Exercise: minimum direct gap, electron affinity, surface energy and ionisation energy for a set of films with (100) faces

We calculated the minimum direct gap, electron affinity, surface energy and ionisation energy for 16 films with (100) faces with PBEsol in Quantum ESPRESSO 7.5. The results are given in the table.

| crystal | crystal structure | film | minimum direct gap (eV) | electron affinity (eV) | surface energy (J/m²) | ionisation energy (eV) |
|---|---|---|---|---|---|---|
| GaNO4(100) | I-4 | 4.5 Å | 3.269 | 4.60 | -0.64 | 7.802 |
| ZnCdHgTe3(100) | Imm2 | 9.0 Å | 1.082 | 3.97 | 0.25 | 5.055 |
| ZnTl2GeSe4(100) | I-42m | 4.0 Å | 0.859 | 4.63 | 0.25 | 5.487 |
| In3As2N(100) | Imm2 | 8.0 Å | 0.783 | 4.33 | 0.55 | 5.084 |
| LaYV2O8(100) | I-4m2 | 3.6 Å | 3.517 | 3.55 | 0.57 | 6.887 |
| TiGeO4(100) | Cmmm | 12.8 Å | 1.588 | 6.01 | 0.63 | 7.601 |
| Al2In3As5(100) | Imm2 | 6.3 Å | 0.632 | 4.72 | 0.67 | 5.164 |
| NaMgF3(100) | Pnma | 8.2 Å | 5.866 | 2.21 | 0.69 | 8.073 |
| AlGa4P5(100) | I-4m2 | 3.9 Å | 1.955 | 3.83 | 0.73 | 5.687 |
| LaBC(100) | I4mm | 9.9 Å | 0.476 | 1.90 | 0.76 | 2.200 |
| ZrBN2Cl(100) | I-4m2 | 5.9 Å | 2.021 | 4.20 | 0.77 | 6.028 |
| Ga5P4N(100) | Imm2 | 5.6 Å | 0.755 | 4.84 | 0.91 | 5.345 |
| ScNbO4(100) | Pmn2_1 | 8.5 Å | 2.515 | 3.31 | 1.17 | 5.828 |
| TiSiO4(100) | C2/m | 4.4 Å | 1.817 | 4.25 | 1.26 | 5.983 |
| GaInN2(100) | Pmn2_1 | 10.0 Å | 0.841 | 4.69 | 1.42 | 5.515 |
| YSc4N5(100) | I4/m | 10.8 Å | 0.521 | 3.30 | 1.72 | 3.537 |

- Reading down the column, we found the largest minimum direct gap for NaMgF3(100) (5.866 eV) and the smallest minimum direct gap for LaBC(100) (0.476 eV).
- As a rule, though not without exceptions, the crystals with the larger minimum direct gap were also those with the higher ionisation energy.
- For ScNbO4(100) compared with TiGeO4(100), the tendency was reversed. The minimum direct gap was 2.515 eV against 1.588 eV, while the ionisation energy was 5.828 eV against 7.601 eV, so ScNbO4(100) had the larger minimum direct gap and still the lower ionisation energy.